**Shear modulus and density computed for a set of crystals of space group P-6m2**

Calculations with PBEsol in VASP 6.6.1 gave the shear modulus and density of the 10 crystals of space group P-6m2 listed here.

```json
[
  {"crystal": "Na3BrCl2", "shear modulus (GPa)": 11.08, "density (g/cm³)": 2.59},
  {"crystal": "Sc7Ti", "shear modulus (GPa)": 36.02, "density (g/cm³)": 3.33},
  {"crystal": "Cs2Mg2I3Br3", "shear modulus (GPa)": 3.71, "density (g/cm³)": 4.23},
  {"crystal": "Sn2SbCl", "shear modulus (GPa)": 12.60, "density (g/cm³)": 5.57},
  {"crystal": "Al2NiCu", "shear modulus (GPa)": 68.96, "density (g/cm³)": 5.74},
  {"crystal": "Ba2Ag2BiAs", "shear modulus (GPa)": 26.82, "density (g/cm³)": 7.29},
  {"crystal": "VSnH", "shear modulus (GPa)": 70.53, "density (g/cm³)": 7.66},
  {"crystal": "AlWC2", "shear modulus (GPa)": 100.54, "density (g/cm³)": 8.50},
  {"crystal": "V2W3C5", "shear modulus (GPa)": 219.25, "density (g/cm³)": 12.03},
  {"crystal": "Ta2NbCN2", "shear modulus (GPa)": 217.76, "density (g/cm³)": 12.63}
]
```

The calculated density was highest for Ta2NbCN2 (12.63 g/cm³) and lowest for Na3BrCl2 (2.59 g/cm³). A higher density generally went together with a higher shear modulus. One exception was Sn2SbCl: its density was higher than that of Sc7Ti (5.57 g/cm³ against 3.33 g/cm³), yet its shear modulus was lower (12.60 GPa against 36.02 GPa).